**Computed mean nearest-neighbour distance and maximum zone-centre phonon frequency without LO shift for a set of crystals that contain indium**

Listed below are the mean nearest-neighbour distance and maximum zone-centre phonon frequency without LO shift of 19 crystals that contain indium, each of them calculated at the PET-OMat-S level with UPET 0.3.1.

```
crystal         structure  mean nearest-neighbour distance (Å)  max. phonon at Γ, no LO shift (cm⁻¹)
Sc3Al3In2N8            Pm                                1.990                                714.42
Ga2In3N5               Cm                                2.031                                609.35
InFeBi2O6              R3                                2.124                                590.36
In2BAs3              Imm2                                2.303                                574.84
YInN2              P4/mmm                                2.409                                454.18
In4SbP2N            P-4m2                                2.493                                364.10
Al2In2SbAs3            Pm                                2.553                                337.93
Al6InSb7              R3m                                2.705                                315.03
InCd3As2P           P-6m2                                2.694                                302.31
In5As3P2               Cm                                2.621                                301.44
In3AgAs2Te2         P-4m2                                2.731                                198.40
InPd6Sn             Fm-3m                                2.855                                196.89
MnInNiPd            F-43m                                2.706                                190.13
Zr2InTe3            P-3m1                                3.002                                189.12
MgIn               P4/mmm                                3.161                                186.59
In4Cu7Au            P-3m1                                2.641                                185.63
TaInPt       half-Heusler                                2.713                                180.25
InNi2Sb            P4/mmm                                2.767                                165.62
In7Au4Bi             Amm2                                2.885                                133.08
```

- Of all the crystals listed, Sc3Al3In2N8 shows the highest maximum zone-centre phonon frequency without LO shift (714.42 cm⁻¹), while the lowest maximum zone-centre phonon frequency without LO shift belongs to In7Au4Bi (133.08 cm⁻¹).
- The mean nearest-neighbour distance and the maximum zone-centre phonon frequency without LO shift tend to run in opposite directions here: a larger mean nearest-neighbour distance usually goes together with a lower maximum zone-centre phonon frequency without LO shift.
- The comparison between In3AgAs2Te2 and In4Cu7Au does not fit this picture. The mean nearest-neighbour distance of In3AgAs2Te2 is 2.731 Å, larger than the 2.641 Å of In4Cu7Au, but the maximum zone-centre phonon frequency without LO shift of In3AgAs2Te2 is higher, at 198.40 cm⁻¹ compared with 185.63 cm⁻¹.
- Likewise, InPd6Sn has a larger mean nearest-neighbour distance than TaInPt, with 2.855 Å as opposed to 2.713 Å, but its maximum zone-centre phonon frequency without LO shift is higher: 196.89 cm⁻¹ for InPd6Sn and 180.25 cm⁻¹ for TaInPt.